The mean nearest-neighbour distance and bulk modulus of crystals that contain barium

This table gives 13 crystals that contain barium and their mean nearest-neighbour distance and bulk modulus. All values come from PBEsol calculations run in VASP.

```
crystal                    mean nearest-neighbour distance (Å)  bulk modulus (GPa)
Ba2SbCl (R-3m)                                           3.368                22.6
BaMg2Tl (Heusler)                                        3.304                27.0
Ba4GeBr4 (P-43m)                                         3.210                21.7
Ba2Ag2BiAs (P-6m2)                                       2.991                45.1
BaCdPt (P-6m2)                                           2.963                52.0
BaCa2PbO (P4/mmm)                                        2.718                48.3
Ba3SrF8 (Pm-3m)                                          2.568                65.0
BaMoO3 (cubic perovskite)                                2.177               197.1
Ba2TiNbO6 (P4/mmm)                                       2.174               178.7
Ba2BiAsO6 (Fm-3m)                                        2.128               139.8
BaLi2Ta2O7 (I4/mmm)                                      2.045               116.7
BaZrAl2O6 (P4/mmm)                                       1.998               201.0
BaNaSrClO6 (F-43m)                                       1.969                98.3
```

The mean nearest-neighbour distance and the bulk modulus tend to move in opposite directions. A larger mean nearest-neighbour distance usually goes with a lower bulk modulus. Compare BaMoO3 and BaNaSrClO6. The mean nearest-neighbour distance is 2.177 Å for BaMoO3 and 1.969 Å for BaNaSrClO6. The bulk modulus is 197.1 GPa for BaMoO3 and 98.3 GPa for BaNaSrClO6. So BaMoO3 has the larger mean nearest-neighbour distance but the higher bulk modulus.